Point defects in crystals that contain germanium: gap between filled and empty levels and defect formation energy

The table lists gap between filled and empty levels and defect formation energy for 8 point defects in crystals that contain germanium, calculated with PBEsol in Quantum ESPRESSO.

| crystal | crystal structure | defect | gap between filled and empty levels (eV) | defect formation energy (eV) |
|---|---|---|---|---|
| GeSnO4 | Pmn2_1 | Sn-on-Ge antisite, cell of 24 atoms | 1.301 | 0.1 |
| GeTe | R3m | Te vacancy, +1% biaxial strain in the (0001) plane, cell of 31 atoms | 0.312 | 2.0 |
| SiGe7 | Cmm2 | Si-on-Ge antisite (site 2 of 4), −1% biaxial strain in the (110) plane, cell of 32 atoms | 0.063 | 0.0 |
| Si2GeSn | Pmm2 | Si-on-Ge antisite, cell of 32 atoms | 0.027 | 0.1 |
| ZrSi2Ge3N8 | R-3m | N vacancy (next to 1 Si), cell of 27 atoms | 0.000 | 2.1 |
| Zn3SiGe2N6 | C2/m | Zn vacancy (site 1 of 2), cell of 35 atoms | 0.000 | 2.1 |
| Co2SiGe | P2_1 | Si-on-Co antisite (next to 6 Co, 3 Ge and 4 Si), cell of 32 atoms | 0.000 | 3.2 |
| ZnCu2GeS4 | I-42m | Ge vacancy, cell of 31 atoms | 0.000 | 3.3 |

The mean gap between filled and empty levels is 0.018 eV among the 5 crystals that contain silicon and 0.538 eV among the others. The table shows a tendency toward a lower defect formation energy in crystals with a larger gap between filled and empty levels. One exception: the Sn-on-Ge antisite in GeSnO4, with gap between filled and empty levels 1.301 eV, has a defect formation energy of 0.1 eV, while the Si-on-Ge antisite in SiGe7, with gap between filled and empty levels 0.063 eV, has 0.0 eV. So the Sn-on-Ge antisite in GeSnO4 has the larger gap between filled and empty levels but its defect formation energy is higher. Neutral defects only. The reference for exchanged atoms is the pure elements.